**Calculated effective hole mass and band gap for crystals that contain lead**

The table lists the effective hole mass and band gap of 10 crystals that contain lead, calculated with PBEsol in VASP 6.6.1.

| crystal | structure | hole mass (mₑ) | band gap (eV) |
|---|---|---|---|
| CaTiPb2O6 | P4mm | 0.7 | 0.58 |
| ZrPbN2 | P4/nmm | 0.2 | 0.61 |
| Pb6TeS5 | P3m1 | 0.3 | 0.67 |
| NiMoPb2O6 | Fm-3m | 0.7 | 0.72 |
| CdPbSe2 | P6_3mc | 1.0 | 0.97 |
| SrCe2PbO6 | R3 | 4.2 | 1.91 |
| CaZrTiPbO6 | P4mm | 0.8 | 1.97 |
| BaTi2PbO6 | Pmc2_1 | 0.9 | 2.11 |
| HfSnPb2O6 | P4/m | 0.5 | 2.30 |
| Zr2HfPb3O9 | Pm | 0.6 | 2.58 |

Knowing the band gap of a crystal in this table says little about its effective hole mass. The effective hole mass ranges from 0.2 mₑ for ZrPbN2 to 4.2 mₑ for SrCe2PbO6.